The defect formation energy and maximum shift of a host atom of zirconium vacancies in crystals that contain oxygen

Below you will find 12 zirconium vacancies in crystals that contain oxygen. Their defect formation energy and maximum shift of a host atom were calculated with SevenNet-0, and SevenNet was the program used.

```
crystal	crystal structure	defect	defect formation energy (eV)	max. shift of a host atom (Å)
Zr3NbO8	Pmm2	Zr vacancy (site 1 of 2), cell of 23 atoms	8.49	1.348
ZrO2	Pnma	Zr vacancy, cell of 23 atoms	7.12	0.773
Zr3TiO8	I-42m	Zr vacancy (8-fold site), cell of 23 atoms	15.60	0.501
Zr3HfO8	Pmm2	Zr vacancy (site 1 of 2), cell of 23 atoms	15.21	0.444
Sr2ZrHfO6	Pmna	Zr vacancy, cell of 39 atoms	15.74	0.321
Zr2HfTiO8	P-42m	Zr vacancy, cell of 23 atoms	15.55	0.314
Zr3GeO8	I-42m	Zr vacancy (8-fold site), cell of 23 atoms	16.32	0.308
ZrHfO4	P2_1/c	Zr vacancy, cell of 35 atoms	16.03	0.284
Zr2SiGeO8	I-4	Zr vacancy (site 1 of 2), cell of 23 atoms	15.99	0.279
Zr3SiO8	Cmmm	Zr vacancy (site 1 of 2), cell of 23 atoms	13.72	0.268
BaZrO3	I4/mcm	Zr vacancy, cell of 29 atoms	15.64	0.176
ZrTiNO	R3m	Zr vacancy, cell of 27 atoms	0.48	0.156
```

Looking down the column, the Zr vacancy in Zr3NbO8 has the largest maximum shift of a host atom in the table (1.348 Å), while the Zr vacancy in ZrTiNO has the smallest (0.156 Å). It is worth checking whether defect formation energy and maximum shift of a host atom are related. For these crystals, no clear link can be seen.

The defects are neutral, and their energies are for atoms exchanged with the pure elements.